**Point defects in crystals that contain titanium compared by change in volume per atom and distance to the site's neighbours**

Below are 8 point defects in crystals that contain titanium with their change in volume per atom and distance to the site's neighbours, all calculated with PBEsol using the unnamed code.

| crystal | crystal structure | defect | change in volume (%) | mean distance to neighbours (Å) |
|---|---|---|---|---|
| Ti4O5 | I4/m | 25% Cd | 12.2 | 2.2503 |
| Ti3Se4 | P6_3/m | Hf-doped, cell of 28 atoms | 1.4 | 2.6270 |
| Ti8C5 | R-3m | 3.12% Zr | 1.0 | 2.2288 |
| Ti2GaN | P6_3/mmc | 12.5% C | 0.7 | 2.0768 |
| Ti3SnO8 | Immm | 3.12% N | 0.6 | 2.0401 |
| BaTiO3 | R3m | 7.14% Si | 0.3 | 1.9799 |
| TiPd3 | P6_3/mmc | Co-doped, cell of 48 atoms | -0.6 | 2.6761 |
| SrTiO3 | I4/mcm | Mo-doped, cell of 40 atoms | -1.3 | 2.6711 |

The distance to the site's neighbours ranges from 1.9799 Å for BaTiO3 with 7.14% Si to 2.6761 Å for Co-doped TiPd3. The distance to the site's neighbours gives no clear guide to the change in volume per atom here. Compare Ti4O5 with 25% Cd (distance to the site's neighbours 2.2503 Å, change in volume per atom 12.2 %) with Ti8C5 with 3.12% Zr (distance to the site's neighbours 2.2288 Å, change in volume per atom 1.0 %): close in distance to the site's neighbours, clearly apart in change in volume per atom.